Crystals of space group I4/mcm that contain tin: lattice parameter a, formation energy and density

I calculated the lattice parameter a, formation energy and density of 9 crystals of space group I4/mcm that contain tin with r2SCAN, using the unnamed plane-wave code, and the table lists the results.

| crystal | a (Å) | formation energy (eV/atom) | density (g/cm³) |
|---|---|---|---|
| MgRuSn4 | 6.781 | -0.176 | 7.7 |
| KSn2Cl5 | 8.030 | -1.445 | 3.3 |
| LiRuSn4 | 6.672 | -0.228 | 7.8 |
| InRuSn4 | 6.978 | 0.022 | 8.2 |
| TaSn2 | 6.944 | 0.043 | 10.4 |
| CsSn2Cl5 | 8.181 | -1.479 | 3.6 |
| Ba3SnO5 | 7.317 | -2.535 | 6.1 |
| Th2Sn | 7.727 | -0.519 | 10.3 |
| CuSn2 | 6.706 | 0.158 | 8.0 |

On the whole, the formation energy is higher where the density is higher. The formation energy of Ba3SnO5 is lower than that of KSn2Cl5 (-2.535 eV/atom against -1.445 eV/atom), even though Ba3SnO5 has the higher density (6.1 g/cm³ against 3.3 g/cm³). I also find the tendency broken by Th2Sn and MgRuSn4. The density of Th2Sn is higher, 10.3 g/cm³ compared with 7.7 g/cm³ for MgRuSn4, but its formation energy is lower, at -0.519 eV/atom against -0.176 eV/atom.